Computed density, volume per atom, formation energy and minimum direct gap of crystals that contain tin

For 8 crystals that contain tin the density, volume per atom, formation energy and minimum direct gap were computed with PBEsol, using GPAW, and the results are listed below.

| crystal | structure | density (g/cm³) | volume per atom (Å³) | formation energy (eV/atom) | minimum direct gap (eV) |
|---|---|---|---|---|---|
| Zn2SnO4 | spinel | 6.474 | 11.49 | −1.481 | 0.46 |
| Ge3SnS4 | Cm | 4.762 | 20.26 | −0.335 | 0.81 |
| Ti3SnO8 | R-3 | 5.459 | 9.89 | −2.587 | 1.89 |
| TiGe2SnO6 | P4/mmm | 5.602 | 12.09 | −1.556 | 1.92 |
| Al2SiSnO6 | R3 | 4.961 | 9.93 | −2.354 | 2.28 |
| SnPbO3 | Amm2 | 9.056 | 13.71 | −1.458 | 2.35 |
| Si2GeSnO8 | P2/m | 5.580 | 9.31 | −2.158 | 2.43 |
| HfSnO4 | R-3m | 9.242 | 10.82 | −2.512 | 2.79 |

- At the top end of the formation energy column sits Ge3SnS4 with −0.335 eV/atom. At the bottom end sits Ti3SnO8 with −2.587 eV/atom.
- If you compare volumes per atom and formation energies, the crystals with the larger volumes per atom mostly also have the higher formation energies.
- HfSnO4 and Si2GeSnO8 are a case where the trend breaks. Although HfSnO4 has the larger volume per atom, at 10.82 Å³ versus 9.31 Å³, its formation energy is lower, at −2.512 eV/atom versus −2.158 eV/atom.
- Among the crystals, 3 contain germanium. Their average formation energy is −1.350 eV/atom, against −2.078 eV/atom for the rest of the table.